## Calculated density of states near the Fermi level, work function and surface energy of films with (100) faces

Using Quantum ESPRESSO at the PBE level, the density of states near the Fermi level, work function and surface energy were computed for 9 films with (100) faces, and the table below reports them.

| crystal | crystal structure | film | DOS within 0.2 eV of the Fermi level (states/eV per atom) | work function (eV) | surface energy (J/m²) |
|---|---|---|---|---|---|
| NbMoAs4(100) | C2/m | 16.8 Å | 0.481 | 4.658 | 0.195 |
| SrLaBi(100) | I4/mmm | 9.8 Å | 1.101 | 2.779 | 0.608 |
| CuAu3Sn4(100) | C2/m | 5.5 Å | 0.469 | 4.533 | 0.745 |
| TiIrO4(100) | I-4m2 | 5.8 Å | 0.503 | 5.650 | 0.846 |
| TiPtSi2(100) | Pmn2_1 | 7.1 Å | 0.617 | 3.810 | 1.287 |
| Al4CuRu(100) | P4/nmm | 10.3 Å | 0.461 | 4.362 | 1.325 |
| TiAl4(100) | C2/m | 10.9 Å | 0.545 | 4.434 | 1.351 |
| Hf4ZnSi(100) | I422 | 9.9 Å | 0.929 | 3.075 | 2.172 |
| MnCoB2(100) | Pmn2_1 | 6.0 Å | 0.504 | 4.881 | 2.940 |

Looking at the surface energy column, MnCoB2(100) stands at the top with 2.940 J/m², whereas NbMoAs4(100), at 0.195 J/m², has the lowest surface energy of the table. No clear connection between the surface energy and the density of states near the Fermi level can be seen in these results.